Listed here are 16 films with (110) faces with their surface energy, mean nearest-neighbour distance and ionisation energy, all calculated with r2SCAN using VASP.

| crystal | crystal structure | film | surface energy (J/m²) | mean nearest-neighbour distance (Å) | ionisation energy (eV) |
|---|---|---|---|---|---|
| Li2SiO3(110) | Cmc2_1 | 4.7 Å | 1.10 | 1.68 | 5.90 |
| SiO2(110) | rutile | 5.9 Å | 1.13 | 1.69 | 8.51 |
| Ge2N2O(110) | Cmc2_1 | 14.8 Å | 1.51 | 1.78 | 6.82 |
| AlN(110) | zinc blende | 7.7 Å | 2.55 | 1.84 | 5.64 |
| HfSnO4(110) | I4_1md | 4.8 Å | 1.49 | 1.97 | 8.09 |
| Si2GeC(110) | I-42d | 8.8 Å | 1.65 | 1.99 | 4.90 |
| MgO(110) | rock salt | 19.3 Å | 2.51 | 2.06 | 4.83 |
| InN(110) | zinc blende | 5.3 Å | 1.57 | 2.09 | 5.27 |
| CuCl(110) | zinc blende | 5.6 Å | 0.02 | 2.25 | 5.49 |
| AlAs(110) | zinc blende | 6.0 Å | 0.92 | 2.44 | 5.60 |
| GaAs(110) | zinc blende | 10.0 Å | 0.72 | 2.44 | 5.17 |
| K2O(110) | antifluorite | 4.5 Å | 0.33 | 2.57 | 2.27 |
| Mg2Si(110) | antifluorite | 11.2 Å | 0.93 | 2.70 | 4.08 |
| PbSe(110) | rock salt | 8.8 Å | 0.30 | 2.86 | 4.78 |
| PbTe(110) | rock salt | 11.4 Å | 0.41 | 3.15 | 4.68 |
| KCl(110) | CsCl type | 13.2 Å | 0.24 | 3.24 | 5.84 |

The values of mean nearest-neighbour distance span the interval between Li2SiO3(110), with 1.68 Å, and KCl(110), with 3.24 Å. Where the mean nearest-neighbour distance is larger, the surface energy is generally lower. Compare MgO(110) with Li2SiO3(110): the mean nearest-neighbour distance is 2.06 Å for MgO(110) and 1.68 Å for Li2SiO3(110), so larger for MgO(110), whereas the surface energy of MgO(110), 2.51 J/m², is higher than that of Li2SiO3(110), 1.10 J/m².